### Calculated defect formation energy, maximum shift of a host atom and outward shift of the neighbours for molybdenum vacancies

Below you will find 7 molybdenum vacancies. Their defect formation energy, maximum shift of a host atom and outward shift of the neighbours were calculated with rev-vdW-DF2, and VASP 6.6.1 was the program used.

```
crystal     crystal structure                                                                  defect  defect formation energy (eV)  max. shift of a host atom (Å)  mean outward shift of neighbours (Å)
W2Mo2Te7Se               P3m1                              Mo vacancy (site 2 of 2), cell of 35 atoms                           3.3                           0.10                                 −0.09
WMo3Te8                  Pmm2                              Mo vacancy (site 1 of 3), cell of 23 atoms                           2.9                           0.09                                 −0.07
MoTeSe                  P-6m2                             Mo vacancy (next to 6 Se), cell of 23 atoms                           4.9                           0.04                                  0.02
TaMoSe4                 P-6m2                                            Mo vacancy, cell of 23 atoms                           5.0                           0.03                                  0.00
WMoTe4                  P-6m2  Mo vacancy, −1.5% biaxial strain in the (0001) plane, cell of 23 atoms                           3.0                           0.09                                 −0.08
WMo3Te4S4                  Pm                              Mo vacancy (site 2 of 3), cell of 23 atoms                           3.6                           0.51                                 −0.02
WMoS4                   P-6m2                                            Mo vacancy, cell of 23 atoms                           6.7                           0.03                                 −0.01
```

The largest outward shift of the neighbours belongs to the Mo vacancy in MoTeSe, at 0.02 Å. At the other end sits the Mo vacancy in W2Mo2Te7Se, whose outward shift of the neighbours of −0.09 Å is the smallest in the table. One trend stands out: when the defect formation energy is higher, the outward shift of the neighbours is in most cases larger too. Exceptions do occur, such as the Mo vacancy in W2Mo2Te7Se compared with the Mo vacancy in WMo3Te8. With 3.3 eV against 2.9 eV, the Mo vacancy in W2Mo2Te7Se has the higher defect formation energy, but its outward shift of the neighbours (−0.09 Å) is smaller than that of the Mo vacancy in WMo3Te8 (−0.07 Å). Another counterexample comes from the Mo vacancy in WMoS4 and the Mo vacancy in MoTeSe. If you look at the defect formation energy, the Mo vacancy in WMoS4 has the higher value (6.7 eV against 4.9 eV). Now look at the outward shift of the neighbours. Here the Mo vacancy in WMoS4 has −0.01 Å and the Mo vacancy in MoTeSe has 0.02 Å, so the outward shift of the neighbours of the Mo vacancy in WMoS4 is smaller than that of the Mo vacancy in MoTeSe. A note on the defects: they are neutral, and their energies are for atoms exchanged with the pure elements.